## Maximum shift of a host atom and defect formation energy of point defects in crystals that contain iodine

For 10 point defects in crystals that contain iodine I have put together the maximum shift of a host atom and defect formation energy below. None of these numbers are measured. They come from SevenNet-l3i5 calculations run in SevenNet 0.13.0.

| crystal | crystal structure | defect | max. shift of a host atom (Å) | defect formation energy (eV) |
|---|---|---|---|---|
| YCI | – | C vacancy, sheet, cell of 23 atoms | 0.64 | 0.44 |
| La2Al2I | P6_3/mmc | I vacancy, cell of 29 atoms | 0.05 | 2.88 |
| BaIBr | – | Br vacancy, sheet, cell of 35 atoms | 0.37 | 2.35 |
| Sr2TlAsI2 | P-6m2 | As vacancy, +0.75% biaxial strain in the (0001) plane, cell of 23 atoms | 0.74 | 1.39 |
| LaSc2S4I | P4/mmm | S vacancy, cell of 31 atoms | 0.33 | 2.21 |
| LiGaAsI | R3m | Ga interstitial, cell of 29 atoms | 0.42 | 1.36 |
| Na3I2Cl | P-3m1 | Cl vacancy, cell of 23 atoms | 0.24 | 2.83 |
| LiIO3 | P6_3 | Li vacancy, cell of 29 atoms | 0.44 | 4.32 |
| Rb2PtI6 | Fm-3m | I interstitial, cell of 37 atoms | 0.05 | 0.69 |
| Sr2H3I | P-3m1 | H vacancy (12-fold site), cell of 23 atoms | 0.16 | 0.34 |

Knowing the maximum shift of a host atom of a crystal here tells you little about its defect formation energy. The defect energies are for neutral defects, with atoms exchanged against the pure elements.